Calculated distance to the site's neighbours, change in volume per atom and density of states near the Fermi level: point defects in crystals that contain tantalum

Here 9 point defects in crystals that contain tantalum are listed with distance to the site's neighbours, change in volume per atom and density of states near the Fermi level. These values were calculated in VASP 6.6.1 with PBEsol.

```json
[
  {"crystal": "ZrTa2C3", "crystal structure": "C2/m", "defect": "25% W", "mean distance to neighbours (Å)": 2.229, "change in volume (%)": -1.307, "DOS within 0.4 eV of the Fermi level (states/eV per atom)": 0.31},
  {"crystal": "TaNi2", "crystal structure": "I4/mmm", "defect": "20% Ti", "mean distance to neighbours (Å)": 2.554, "change in volume (%)": -1.143, "DOS within 0.4 eV of the Fermi level (states/eV per atom)": 0.49},
  {"crystal": "TiTaSi4", "crystal structure": "Amm2", "defect": "W-doped, cell of 30 atoms", "mean distance to neighbours (Å)": 2.679, "change in volume (%)": -0.504, "DOS within 0.4 eV of the Fermi level (states/eV per atom)": 0.42},
  {"crystal": "Ta3Al2Mo3C4", "crystal structure": "P3m1", "defect": "16.7% Si", "mean distance to neighbours (Å)": 2.890, "change in volume (%)": -0.451, "DOS within 0.4 eV of the Fermi level (states/eV per atom)": 0.48},
  {"crystal": "Ta2NbN3", "crystal structure": "Amm2", "defect": "6.67% O", "mean distance to neighbours (Å)": 2.243, "change in volume (%)": 0.119, "DOS within 0.4 eV of the Fermi level (states/eV per atom)": 0.10},
  {"crystal": "Ta3Nb2C5", "crystal structure": "R-3m", "defect": "6.67% B", "mean distance to neighbours (Å)": 2.250, "change in volume (%)": 0.552, "DOS within 0.4 eV of the Fermi level (states/eV per atom)": 0.33},
  {"crystal": "Ti2TaSiC2", "crystal structure": "P3m1", "defect": "16.7% Ga", "mean distance to neighbours (Å)": 2.719, "change in volume (%)": 0.615, "DOS within 0.4 eV of the Fermi level (states/eV per atom)": 0.34},
  {"crystal": "TaWN2", "crystal structure": "P-6m2", "defect": "O-doped, cell of 36 atoms", "mean distance to neighbours (Å)": 2.279, "change in volume (%)": 0.768, "DOS within 0.4 eV of the Fermi level (states/eV per atom)": 0.39},
  {"crystal": "Mg2TaPt3", "crystal structure": "P4/mmm", "defect": "Cd-doped, cell of 24 atoms", "mean distance to neighbours (Å)": 2.835, "change in volume (%)": 0.867, "DOS within 0.4 eV of the Fermi level (states/eV per atom)": 0.42}
]
```

Where the distance to the site's neighbours is larger, the density of states near the Fermi level is usually higher too. The tendency fails for Cd-doped Mg2TaPt3 and TaNi2 with 20% Ti. The distance to the site's neighbours is 2.835 Å for Cd-doped Mg2TaPt3 and 2.554 Å for TaNi2 with 20% Ti. The density of states near the Fermi level is 0.42 states/eV per atom for Cd-doped Mg2TaPt3 and 0.49 states/eV per atom for TaNi2 with 20% Ti, so that of Cd-doped Mg2TaPt3 is lower. The distance to the site's neighbours hardly separates Ta2NbN3 with 6.67% O (2.243 Å) from Ta3Nb2C5 with 6.67% B (2.250 Å). The density of states near the Fermi level does, at 0.10 states/eV per atom against 0.33 states/eV per atom. At 0.49 states/eV per atom, TaNi2 with 20% Ti has the highest density of states near the Fermi level in the table. At the other end stands Ta2NbN3 with 6.67% O, with 0.10 states/eV per atom.